The following table contains the minimum direct gaps of 12 crystals of space group Fm-3m. These values were obtained by calculation with GLLB-SC, run in GPAW. Before these calculations, the structures had been relaxed using PBE. No calculation was needed for the mean atomic mass, which was derived from the formula of each crystal.

| crystal | mean atomic mass (u) | minimum direct gap (eV) |
|---|---|---|
| Cs2SnI6 | 127.33 | 1.001 |
| Cs2TlBiBr6 | 115.86 | 3.044 |
| Sr2TaAlO6 | 47.92 | 6.133 |
| Rb2TeBr6 | 86.44 | 3.530 |
| Ba2YBiO6 | 66.85 | 4.003 |
| K2SnBr6 | 75.15 | 2.713 |
| Ba2ZrSnO6 | 58.06 | 6.387 |
| Ba2TiSnO6 | 53.72 | 4.834 |
| Rb2SnCl6 | 55.82 | 4.797 |
| K2NaAlF6 | 24.22 | 12.778 |
| K2AlAgCl6 | 42.57 | 4.438 |
| Cs2InAgCl6 | 70.12 | 2.526 |

The mean atomic mass and the minimum direct gap generally moved in opposite directions: a higher mean atomic mass mostly went with a smaller minimum direct gap. One exception was Ba2ZrSnO6, whose mean atomic mass of 58.06 u was higher than the 42.57 u of K2AlAgCl6, while its minimum direct gap, 6.387 eV, was larger than that of K2AlAgCl6, 4.438 eV. Of the crystals in the table, K2NaAlF6 had the largest minimum direct gap, at 12.778 eV, and Cs2SnI6 the smallest, at 1.001 eV.